Table of minimum optical phonon frequency, shear modulus, maximum zone-centre phonon frequency without LO shift and formation energy across crystals of space group Cm that contain cobalt

The following table gives calculated minimum optical phonon frequency, shear modulus, maximum zone-centre phonon frequency without LO shift and formation energy for 10 crystals of space group Cm that contain cobalt. The calculations used SevenNet-l3i5 and were carried out in SevenNet 0.13.0.

| crystal | min. optical phonon at Γ (cm⁻¹) | shear modulus (GPa) | max. phonon at Γ, no LO shift (cm⁻¹) | formation energy (eV/atom) |
|---|---|---|---|---|
| Fe3Co3Ni4Pd2 | 68.5 | 73.14 | 327.5 | 0.1145 |
| CoNiCu2 | 120.8 | 69.31 | 294.3 | 0.0529 |
| CoNiRu2 | 85.6 | 67.60 | 275.3 | 0.1569 |
| CoCu | 103.2 | 64.32 | 284.2 | 0.0782 |
| FeCo2Pt | 38.6 | 61.57 | 296.2 | -0.0753 |
| CoNiPd2 | 94.0 | 58.96 | 264.8 | 0.0375 |
| MnFe5Co | 130.8 | 58.13 | 256.4 | -0.0418 |
| CoRu3Mo2 | 72.3 | 56.20 | 241.5 | 0.0226 |
| Al5CoCu | 113.5 | 39.00 | 385.5 | -0.2951 |
| Ga2Co3Sn2 | 79.5 | 38.77 | 247.4 | -0.1662 |

The highest shear modulus in the table belongs to Fe3Co3Ni4Pd2, and the lowest shear modulus belongs to Ga2Co3Sn2. The table shows a positive tendency between shear modulus and formation energy. A higher shear modulus mostly comes with a higher formation energy. FeCo2Pt and CoRu3Mo2 go against this tendency. The shear modulus of FeCo2Pt (61.57 GPa) is higher than that of CoRu3Mo2 (56.20 GPa), yet its formation energy (-0.0753 eV/atom) is lower than the formation energy of CoRu3Mo2 (0.0226 eV/atom).